Volume per atom and density for elemental crystals

Below are 8 elemental crystals with their volume per atom and density. All values are calculated: vdW-DF2, run in VASP.

```json
[
  {"crystal": "Si", "structure": "diamond", "volume per atom (Å³)": 21.25, "density (g/cm³)": 2.19},
  {"crystal": "C", "structure": "P6_3/mmc", "volume per atom (Å³)": 5.86, "density (g/cm³)": 3.40},
  {"crystal": "C", "structure": "diamond", "volume per atom (Å³)": 5.86, "density (g/cm³)": 3.40},
  {"crystal": "Tb", "structure": "hcp", "volume per atom (Å³)": 33.64, "density (g/cm³)": 7.84},
  {"crystal": "Ni", "structure": "fcc", "volume per atom (Å³)": 11.75, "density (g/cm³)": 8.29},
  {"crystal": "Ru", "structure": "hcp", "volume per atom (Å³)": 14.86, "density (g/cm³)": 11.29},
  {"crystal": "W", "structure": "bcc", "volume per atom (Å³)": 17.10, "density (g/cm³)": 17.85},
  {"crystal": "Os", "structure": "hcp", "volume per atom (Å³)": 15.38, "density (g/cm³)": 20.54}
]
```

In this table the volume per atom does not follow the density in any clear way. I compute density as mean atomic mass over volume per atom. In u and Å³, a factor of 1.6605 converts the result to g/cm³. Os has the highest density in the table, 20.54 g/cm³. Si has the lowest, 2.19 g/cm³.